**Maximum gap near the Fermi level and outward shift of the neighbours of point defects in crystals that contain selenium**

For 11 point defects in crystals that contain selenium, the maximum gap near the Fermi level and outward shift of the neighbours were calculated with PBEsol using GPAW and are given below.

```
crystal      crystal structure                                                       defect  max. gap near the Fermi level (eV)  mean outward shift of neighbours (Å)
ZnSe                  wurtzite                                 Zn vacancy, cell of 35 atoms                                 1.4                                -0.149
Al2Se3                      Cc                   Se vacancy (site 3 of 3), cell of 29 atoms                                 1.9                                 0.076
MoSe2                        –                   Se-on-Mo antisite, sheet, cell of 36 atoms                                 0.5                                 0.124
Zn3Cd3Te5Se               P3m1  Te-on-Zn antisite (next to 1 Se and 3 Te), cell of 36 atoms                                 0.3                                 0.301
MnZnSe2                    R3m         Se vacancy (next to 3 Mn and 1 Zn), cell of 27 atoms                                 0.3                                -0.497
ZnCdSeS                    R3m                          Zn-on-Cd antisite, cell of 28 atoms                                 1.1                                -0.153
BiSbTe2Se                    –            Te vacancy (site 4 of 4), sheet, cell of 19 atoms                                 0.3                                -0.085
Na6AsPSe8                  P-4                   Na vacancy (site 1 of 4), cell of 31 atoms                                 0.6                                -0.103
HfSeS                        –   Hf vacancy (next to 4 S and 2 Se), sheet, cell of 26 atoms                                 1.4                                 0.328
GaSe                         –                          Ga vacancy, sheet, cell of 31 atoms                                 1.1                                -0.366
BiSb3Te2Se4                  –            Se vacancy (site 3 of 4), sheet, cell of 19 atoms                                 0.4                                -0.059
```

For the 3 crystals that contain tellurium, the mean maximum gap near the Fermi level amounts to 0.3 eV. For all others it is 1.0 eV. The maximum gap near the Fermi level shows no clear dependence on the outward shift of the neighbours among these crystals.